Using VASP with LAK, the effective hole mass and effective electron mass were computed for 9 crystals of four elements. The table below summarises the results. The crystal structures had been relaxed with PBE before these calculations were made. The mean atomic mass did not come from the calculations. It was obtained directly from the formula of each crystal.

| crystal | structure | hole mass (mₑ) | mean atomic mass (u) | electron mass (mₑ) |
|---|---|---|---|---|
| Al2In2AsP3 | R3m | 0.29 | 56.4 | 0.3 |
| Cd4Te2SeS | P3m1 | 0.32 | 102.0 | 0.1 |
| YSc2Al3N6 | C2/m | 0.36 | 28.7 | 0.4 |
| La3Ti2N3O4 | I-4m2 | 0.64 | 51.5 | 0.5 |
| Zr2HfPb3O9 | Amm2 | 0.65 | 75.1 | 0.4 |
| Mg2Zn5CdS8 | R3m | 0.75 | 46.5 | 0.2 |
| Li12IBr2Cl9 | C2/m | 0.87 | 28.7 | 0.5 |
| TiTaAlO6 | P4_2nm | 1.94 | 39.1 | 1.5 |
| Sr2LaRuO6 | R-3 | 3.99 | 51.1 | 1.0 |

The effective hole mass and the effective electron mass generally rose together: a larger effective hole mass mostly went with a larger effective electron mass. This tendency did not hold for Mg2Zn5CdS8 and YSc2Al3N6. Although Mg2Zn5CdS8 had the larger effective hole mass (0.75 mₑ against 0.36 mₑ), its effective electron mass of 0.2 mₑ was smaller than the 0.4 mₑ of YSc2Al3N6.

The effective hole mass ranged from 0.29 mₑ for Al2In2AsP3 to 3.99 mₑ for Sr2LaRuO6. Averaged over the 4 crystals that contain oxygen, the effective hole mass was 1.81 mₑ, and over the remaining ones 0.52 mₑ.